### Table of estimated Vickers hardness and longitudinal speed of sound: crystals that contain gallium

Values: estimated Vickers hardness and longitudinal speed of sound of 10 crystals that contain gallium, obtained from PET-OMat-S calculations run in UPET 0.3.1.

```
crystal,structure,estimated Vickers hardness (GPa),longitudinal speed of sound (km/s)
GaB4P5,Cm,16.4,9.014
GaAlN2,P3m1,17.7,8.523
AlGa2N3,P3m1,17.0,8.017
AlGa5N6,R3,17.3,7.682
AlGaPN,Pmn2_1,9.1,7.012
AlGa2In5As2N6,Imm2,7.0,5.195
Al2Ga2SbAs2P,P2,5.6,5.125
AlGa5As6,R3,5.8,4.806
AlGa2In2As4P,Cm,5.0,4.630
AlGa3InSb5,Pm,3.7,3.821
```

At the extremes of longitudinal speed of sound stand GaB4P5 with 9.014 km/s and AlGa3InSb5 with 3.821 km/s. The estimated Vickers hardness mostly rises with the longitudinal speed of sound: a higher longitudinal speed of sound tends to come with a higher estimated Vickers hardness. The trend fails for GaB4P5 against AlGa5N6. With the higher longitudinal speed of sound (9.014 km/s against 7.682 km/s), GaB4P5 has the lower estimated Vickers hardness (16.4 GPa against 17.3 GPa). The 3 crystals that contain indium average 4.549 km/s in longitudinal speed of sound, the others 7.168 km/s.